Table of mean nearest-neighbour distance and density for crystals that contain titanium

What follows is a table of mean nearest-neighbour distance and density for 10 crystals that contain titanium, computed with VASP 6.6.1 at the LDA level. The mean atomic mass in the table is not a result of the calculations but follows directly from the chemical formula.

| crystal | structure | mean nearest-neighbour distance (Å) | density (g/cm³) | mean atomic mass (u) |
|---|---|---|---|---|
| Ba2TiNbSe6 | P-3m1 | 2.74 | 6.0 | 88.93 |
| ZrTiSi4 | Pmmn | 2.51 | 4.7 | 41.91 |
| Ti3Cu2Ru | Pmmn | 2.51 | 7.5 | 61.96 |
| Ti3Cu7Mo3 | R3m | 2.46 | 8.7 | 67.41 |
| TiMoSi | I4_1md | 2.43 | 6.2 | 57.30 |
| TiNbMn3Fe | Cmc2_1 | 2.41 | 8.3 | 60.24 |
| Ti4V2CN | P-3m1 | 2.23 | 5.4 | 39.92 |
| Ti6AlSiC4 | P-6m2 | 2.19 | 4.6 | 32.53 |
| SrCaTi2O6 | P4/mmm | 2.07 | 4.7 | 31.94 |
| Ti3Mo3C5 | Cm | 2.04 | 7.0 | 44.68 |

Looking at the mean nearest-neighbour distance and the mean atomic mass side by side, the two tend to increase together: a larger mean nearest-neighbour distance mostly comes with a higher mean atomic mass. Set against TiNbMn3Fe, ZrTiSi4 breaks the pattern: with 2.51 Å its mean nearest-neighbour distance is larger than the 2.41 Å of TiNbMn3Fe, but with 41.91 u its mean atomic mass is lower than the 60.24 u of TiNbMn3Fe. In addition, the data set shows Ti4V2CN with a larger mean nearest-neighbour distance than Ti3Mo3C5 (2.23 Å and 2.04 Å, respectively), and Ti4V2CN still ends up with a lower mean atomic mass, 39.92 u as opposed to 44.68 u.